**Change in volume per atom and maximum gap near the Fermi level computed for point defects in crystals that contain tellurium**

Below are calculated values of the change in volume per atom and maximum gap near the Fermi level for 10 point defects in crystals that contain tellurium, obtained with PBEsol in GPAW.

| crystal | crystal structure | defect | change in volume (%) | max. gap near the Fermi level (eV) |
|---|---|---|---|---|
| GeTe | R3m | Br-doped, +1.6% biaxial strain in the (0001) plane, cell of 32 atoms | −1.556 | 0.2 |
| ZnCdTeSe | Pmm2 | 12.5% Bi | 1.583 | 0.3 |
| Zn3CdTe2S2 | Cmm2 | 8.33% Ga, −2% biaxial strain in the (010) plane | 0.280 | 0.4 |
| Cd4Te3Se | R3m | P-doped, cell of 32 atoms | −1.058 | 0.5 |
| CdTe | zinc blende | Pb-doped, cell of 32 atoms | 2.163 | 0.7 |
| MgCd4Te4Se | Cm | 8.33% Sb | −0.214 | 0.7 |
| MgCdTe2 | R3m | Zn-doped, −2% biaxial strain in the (0001) plane, cell of 28 atoms | −0.817 | 1.3 |
| Al7Te10 | R32 | Zn-doped, cell of 34 atoms | −0.267 | 1.5 |
| BeTe | wurtzite | 12.5% Bi | 0.517 | 1.5 |
| KLiTe | P4/nmm | Na-doped, cell of 24 atoms | −1.628 | 2.3 |

Within this table, the change in volume per atom and the maximum gap near the Fermi level show no clear relation to each other.